For each of 6 crystals of three elements, the table gives the refractive index, mean nearest-neighbour distance and static permittivity as calculated with r2SCAN in the unnamed code.

| crystal | long-wavelength refractive index | mean nearest-neighbour distance (Å) | static relative permittivity |
|---|---|---|---|
| CrPb2O5 (C2/m) | 2.2 | 1.8901 | 25.1 |
| GeSnO4 (I4_1md) | 2.0 | 1.9060 | 15.2 |
| HfSi7C8 (Pm) | 2.8 | 1.8945 | 11.6 |
| SiSnC2 (P3m1) | 2.8 | 1.9537 | 11.4 |
| BaTiF6 (R-3m) | 1.6 | 1.9852 | 10.5 |
| Al4AsP3 (Cm) | 2.7 | 2.3796 | 9.7 |

Crystals with a higher static permittivity tend to have a smaller mean nearest-neighbour distance. The trend does not hold for GeSnO4 relative to HfSi7C8: static permittivity 15.2 against 11.6, mean nearest-neighbour distance 1.9060 Å against 1.8945 Å. The crystal with the higher static permittivity thus has the larger mean nearest-neighbour distance. The mean nearest-neighbour distance ranges from 1.8901 Å for CrPb2O5 to 2.3796 Å for Al4AsP3.